For 17 crystals of space group I-4 that contain germanium, the table reports the band gaps, computed at the HSE06 level in VASP 6.6.1. Structural relaxation was carried out separately, with r2SCAN, before the properties were computed. The column of mean atomic mass is computed from composition, not from the calculations.

```
crystal      band gap (eV)  mean atomic mass (u)
Zr2SiGeO8            5.923                  34.3
Zr2GeSnO8            5.417                  41.8
Zr2TiGeO8            4.914                  35.9
Ti2SiGeO8            4.194                  27.0
BeAg2GeS4            2.699                  53.2
ZnCu2GeS4            1.954                  49.2
Zn2SiGeP4            1.911                  44.4
ZnCuAgGeS4           1.581                  54.7
Zn2SiGeAs4           1.440                  66.4
Si9Ge                1.143                  32.5
ZnCu2GeSe4           1.080                  72.6
CaCu2GeTe4           0.739                  93.8
Zn2SiGeSb4           0.720                  89.8
CdCu2GeTe4           0.472                 102.8
ZnAgAuGeTe4          0.444                 119.2
CuAgHgGeSe4          0.424                  95.1
Hg2GeSnAs4           0.000                 111.5
```

A larger band gap goes, for most of the crystals, with a lower mean atomic mass. The tendency does not hold for BeAg2GeS4 and Si9Ge. Although the band gap of BeAg2GeS4 is larger (2.699 eV compared with 1.143 eV), its mean atomic mass, 53.2 u, is higher than that of Si9Ge, 32.5 u.

Separating the 3 crystals that contain zirconium from the others gives mean values of the band gap of 5.418 eV and 1.343 eV, respectively. Values of the band gap lie between 0.000 eV, for Hg2GeSnAs4, and 5.923 eV, for Zr2SiGeO8.